**Crystals that contain hafnium: volume per atom and density**

The table lists the volume per atom and density of 11 crystals that contain hafnium, calculated with PET-MAD-S 1.6 in UPET. Unlike the other columns, the mean atomic mass follows directly from the formula.

| crystal | mean atomic mass (u) | volume per atom (Å³) | density (g/cm³) |
|---|---|---|---|
| ZrHfTi2O8 (Amm2) | 41.12 | 10.568 | 6.5 |
| HfTi4NbC6 (P3m1) | 44.58 | 10.776 | 6.9 |
| HfTi2C3 (I4/mmm) | 51.71 | 11.040 | 7.8 |
| ZrHf2TiN4 (Cm) | 69.01 | 11.289 | 10.2 |
| Hf5TiC6 (C2/m) | 84.37 | 12.145 | 11.5 |
| Hf2Ti2AlN3 (P-3m1) | 65.21 | 12.476 | 8.7 |
| HfNb2Pb3O9 (Cmmm) | 75.33 | 13.558 | 9.2 |
| HfTiCu2Si4 (P4mm) | 58.22 | 14.283 | 6.8 |
| Hf2Pd (I4/mmm) | 154.47 | 19.254 | 13.3 |
| HfTiS4 (Cmmm) | 59.10 | 20.980 | 4.7 |
| Hf2Pb2P3Cl3 (P-6m2) | 97.07 | 23.194 | 6.9 |

The largest volume per atom in the table belongs to Hf2Pb2P3Cl3, at 23.194 Å³. The smallest volume per atom belongs to ZrHfTi2O8, at 10.568 Å³. Crystals with a larger volume per atom tend to have a higher mean atomic mass. The tendency does not hold for HfTiS4 and Hf5TiC6. Although HfTiS4 has the larger volume per atom, 20.980 Å³ compared with 12.145 Å³, its mean atomic mass of 59.10 u is lower than the 84.37 u of Hf5TiC6. HfTiCu2Si4 and ZrHf2TiN4 form a further exception: HfTiCu2Si4 has the larger volume per atom (14.283 Å³ against 11.289 Å³), yet its mean atomic mass is lower than that of ZrHf2TiN4 (58.22 u against 69.01 u). The results do not indicate which of these crystals can actually be made. Some of them have so far only been proposed on paper.